Crystals that contain oxygen and their effective hole mass and band gap

The table lists the effective hole mass and band gap of 7 crystals that contain oxygen. All values were calculated with PBE in ABINIT 10.8.3.

```
crystal	structure	hole mass (mₑ)	band gap (eV)
Ta2O5	Pmm2	1.88	2.0
Zr2HfSiO8	I-4	2.21	4.1
Na2AlGaO4	P-3m1	1.36	1.3
TiO2	Pbcn	1.52	2.6
KTaO3	R-3	2.32	4.5
Li2HfWO6	R3	2.32	3.1
ZrTiPb2O6	I4/m	0.72	2.2
```

Crystals with a larger effective hole mass mostly have a larger band gap as well. The tendency does not hold for Ta2O5 and TiO2. The effective hole mass of Ta2O5 is 1.88 mₑ, that of TiO2 is 1.52 mₑ. The band gap of Ta2O5 is 2.0 eV, that of TiO2 is 2.6 eV, so it is smaller for Ta2O5.